**Table of elastic constant C12, shear modulus and lattice parameter a for crystals of space group Pm-3n**

The following table contains the elastic constant C12, shear modulus and lattice parameter a of 9 crystals of space group Pm-3n. None of the values are measured. They were obtained from calculations with PBEsol in Quantum ESPRESSO.

| crystal | C12 (GPa) | shear modulus (GPa) | a (Å) |
|---|---|---|---|
| W3Si | 164.95 | 150.4 | 4.8990 |
| V3Ir | 147.42 | 131.0 | 4.7282 |
| V3Co | 126.26 | 120.0 | 4.5868 |
| V3Rh | 136.97 | 114.4 | 4.7174 |
| Nb3Ir | 133.07 | 108.2 | 5.1076 |
| Ta3Sb | 112.60 | 92.0 | 5.2393 |
| V3Au | 128.12 | 75.7 | 4.8053 |
| TiMo3 | 133.93 | 70.3 | 4.9845 |
| Hf3Ge | 63.77 | 49.6 | 5.3726 |

The highest shear modulus in the table belongs to W3Si (150.4 GPa), while Hf3Ge has the lowest (49.6 GPa). The shear modulus and the elastic constant C12 tend to rise together: most crystals with a higher shear modulus also have a higher elastic constant C12.

A case that does not fit is that of V3Co and TiMo3. The shear modulus is 120.0 GPa for V3Co and 70.3 GPa for TiMo3, and the elastic constant C12 is 126.26 GPa and 133.93 GPa, so the crystal with the higher shear modulus here has the lower elastic constant C12. The shear modulus does not change in one direction along the series V3Co 120.0 GPa, V3Rh 114.4 GPa, V3Ir 131.0 GPa, even though only one element is replaced by the next one down its group.